Titanium-doped crystals: calculated change in volume per atom and maximum gap near the Fermi level

The change in volume per atom and maximum gap near the Fermi level in this table belong to 8 titanium-doped crystals and result from calculations with rev-vdW-DF2 in VASP.

| crystal | crystal structure | defect | change in volume (%) | max. gap near the Fermi level (eV) |
|---|---|---|---|---|
| Sc2Ge2S5 | P-3m1 | Ti-doped, cell of 36 atoms | −1.13 | 0.641 |
| GeSb4Te7 | P-3m1 | Ti-doped, cell of 36 atoms | −0.97 | 0.235 |
| BiSb3Te5Se | R3m | Ti-doped, cell of 30 atoms | −1.46 | 0.237 |
| Zr2HfS6 | P-3m1 | Ti-doped, cell of 36 atoms | −1.18 | 0.600 |
| Sb2Te2Se | R3m | Ti-doped, cell of 35 atoms | −1.12 | 0.400 |
| GeSb2S4 | R3m | Ti-doped, cell of 28 atoms | −1.73 | 0.272 |
| ScGeBiTe4 | R3m | Ti-doped, cell of 28 atoms | −1.27 | 0.237 |
| GeBi2Sb2Te7 | P3m1 | Ti-doped, cell of 36 atoms | −0.79 | 0.311 |

Knowing the maximum gap near the Fermi level of a crystal here tells you little about its change in volume per atom.